### Crystals that contain boron: mean nearest-neighbour distance, effective hole mass and effective electron mass

The table below lists the mean nearest-neighbour distance, effective hole mass and effective electron mass of 8 crystals that contain boron, all calculated with PBEsol in Quantum ESPRESSO.

```json
[
  {"crystal": "InBSbP (R3m)", "mean nearest-neighbour distance (Å)": 2.187, "hole mass (mₑ)": 0.2, "electron mass (mₑ)": 0.3},
  {"crystal": "AlGaBP3 (P3m1)", "mean nearest-neighbour distance (Å)": 2.163, "hole mass (mₑ)": 0.3, "electron mass (mₑ)": 0.4},
  {"crystal": "B8Sb4As3P (I-4m2)", "mean nearest-neighbour distance (Å)": 2.103, "hole mass (mₑ)": 0.2, "electron mass (mₑ)": 0.3},
  {"crystal": "BAs (wurtzite)", "mean nearest-neighbour distance (Å)": 2.064, "hole mass (mₑ)": 0.3, "electron mass (mₑ)": 0.3},
  {"crystal": "AlBN2 (R-3m)", "mean nearest-neighbour distance (Å)": 1.861, "hole mass (mₑ)": 0.7, "electron mass (mₑ)": 0.4},
  {"crystal": "ScAl4BN6 (P3m1)", "mean nearest-neighbour distance (Å)": 1.824, "hole mass (mₑ)": 1.1, "electron mass (mₑ)": 0.8},
  {"crystal": "Al2B2AsPN2 (P3m1)", "mean nearest-neighbour distance (Å)": 1.780, "hole mass (mₑ)": 0.3, "electron mass (mₑ)": 0.3},
  {"crystal": "ScB4N5 (R3m)", "mean nearest-neighbour distance (Å)": 1.601, "hole mass (mₑ)": 0.7, "electron mass (mₑ)": 2.7}
]
```

In most cases a larger mean nearest-neighbour distance goes with a smaller effective hole mass. AlBN2 and Al2B2AsPN2 are a case where the tendency fails, since AlBN2 has the larger mean nearest-neighbour distance (1.861 Å compared with 1.780 Å) but an effective hole mass that is larger (0.7 mₑ compared with 0.3 mₑ). Looking at the mean nearest-neighbour distance, the two ends of the range are InBSbP at 2.187 Å and ScB4N5 at 1.601 Å.